Here I report calculated mean nearest-neighbour distance, ionisation energy, surface energy and band gap for 9 films that contain oxygen. All values come from r2SCAN calculations carried out in the unnamed code.

```
crystal,crystal structure,film,mean nearest-neighbour distance (Å),ionisation energy (eV),surface energy (J/m²),band gap (eV)
Sr2Ca2BiSbO(100),I4mm,4.8 Å,2.70,3.084,0.79,0.76
BaO(001),rock salt,13.7 Å,2.65,3.205,0.41,2.51
La3LuO6(010),Cm,7.7 Å,2.24,4.221,1.04,3.24
CdSn2O3(100),C2/m,4.6 Å,2.08,4.387,0.77,1.08
ZrO2(100),P4_2/nmc,9.0 Å,2.06,5.335,1.63,3.49
Ga2O3(100),Pbcn,7.4 Å,1.89,6.768,1.31,3.11
ZrTiO4(100),Pmn2_1,7.8 Å,1.85,7.639,0.53,4.31
TaVO5(100),Pmn2_1,3.8 Å,1.75,7.229,0.60,2.61
Lu2Si3N4O3(100),P-42_1m,11.4 Å,1.74,4.850,2.75,1.87
```

I observe a tendency for the band gap to increase along with the ionisation energy, with some exceptions. An exception is found for CdSn2O3(100) and BaO(001): the ionisation energy of CdSn2O3(100) is higher (4.387 eV against 3.205 eV), yet its band gap is smaller (1.08 eV against 2.51 eV). Of all entries, ZrTiO4(100) has the largest band gap (4.31 eV) and Sr2Ca2BiSbO(100) the smallest (0.76 eV).